Table of formation energy and mean nearest-neighbour distance: crystals that contain silicon

The table below lists the formation energy and mean nearest-neighbour distance of 10 crystals that contain silicon, all calculated with r2SCAN in GPAW.

<table>
<tr><th>crystal</th><th>structure</th><th>formation energy (eV/atom)</th><th>mean nearest-neighbour distance (Å)</th></tr>
<tr><td>W3Si4Ge2</td><td>Cm</td><td>−0.14</td><td>2.61</td></tr>
<tr><td>SiGe2Sn</td><td>R3m</td><td>0.08</td><td>2.46</td></tr>
<tr><td>SiGe8Sn3</td><td>P31m</td><td>0.08</td><td>2.51</td></tr>
<tr><td>Cr3Si</td><td>Pm-3n</td><td>−0.14</td><td>2.31</td></tr>
<tr><td>HfTiV2Si8</td><td>Cm</td><td>−0.38</td><td>2.48</td></tr>
<tr><td>HfTi3Si4Ge4</td><td>C2</td><td>−0.43</td><td>2.58</td></tr>
<tr><td>SiSnC2</td><td>Pmm2</td><td>0.76</td><td>1.84</td></tr>
<tr><td>MnSi2</td><td>I4/mcm</td><td>−0.04</td><td>2.40</td></tr>
<tr><td>Si5Sn2C3</td><td>Cm</td><td>0.31</td><td>2.02</td></tr>
<tr><td>ScAuSi</td><td>P-6m2</td><td>−0.81</td><td>2.62</td></tr>
</table>

Crystals with a higher formation energy tend to have a smaller mean nearest-neighbour distance, though not in every case. An example that goes the other way: the formation energy of SiGe8Sn3 (0.08 eV/atom) is higher than that of Cr3Si (−0.14 eV/atom), and still SiGe8Sn3 has a larger mean nearest-neighbour distance, 2.51 Å compared with 2.31 Å. The formation energy spans from −0.81 eV/atom for ScAuSi up to 0.76 eV/atom for SiSnC2. Grouping the rows helps here: the crystals that contain tin, 4 in all, have a mean formation energy of 0.31 eV/atom, and the others have a mean of −0.32 eV/atom.